Bulk modulus, shear modulus, elastic constant C11 and mean nearest-neighbour distance for a set of crystals that contain titanium

We ran PBEsol calculations in VASP for 13 crystals that contain titanium and report their bulk modulus, shear modulus, elastic constant C11 and mean nearest-neighbour distance in the following table.

| crystal | structure | bulk modulus (GPa) | shear modulus (GPa) | C11 (GPa) | mean nearest-neighbour distance (Å) |
|---|---|---|---|---|---|
| TiO2 | P6_222 | 79.2 | 13.17 | 100.7 | 1.8083 |
| MgTiAl2N4 | P-6m2 | 186.3 | 83.55 | 317.4 | 1.9324 |
| Ti2InN3 | P-3m1 | 246.1 | 139.71 | 448.3 | 2.1562 |
| Ba3ZrTi2O9 | P-3m1 | 172.2 | 109.04 | 318.9 | 2.1617 |
| Ba2HfTiO6 | Fm-3m | 176.6 | 109.83 | 329.5 | 2.1671 |
| Hf2TiN3 | I4/mmm | 285.2 | 173.19 | 528.2 | 2.1671 |
| HfTiCO | P4/mmm | 258.9 | 158.33 | 476.7 | 2.1861 |
| TiB | rock salt | 184.3 | 83.75 | 442.6 | 2.2451 |
| TiNiSn | half-Heusler | 137.8 | 74.02 | 243.5 | 2.5410 |
| Ti3Ru2 | I4/mmm | 200.2 | 103.62 | 396.7 | 2.6244 |
| Cs2TiAg2Se4 | P4_2/mcm | 25.9 | 13.88 | 53.3 | 2.7349 |
| Ti2NbAl5 | P4/mmm | 123.1 | 82.28 | 194.5 | 2.7629 |
| Cs2TiAg2Te4 | P4_2/mcm | 22.4 | 11.69 | 43.0 | 2.9297 |

The elastic constant C11 and the bulk modulus broadly follow each other in this table: where one is higher, the other is mostly higher. An example that does not fit is Ba2HfTiO6, whose elastic constant C11 (329.5 GPa) is higher than that of MgTiAl2N4 (317.4 GPa), although its bulk modulus (176.6 GPa) is lower than that of MgTiAl2N4 (186.3 GPa). Not every crystal here is known to be makeable. Calculations of this kind cannot show that, and some of these crystals exist only on paper.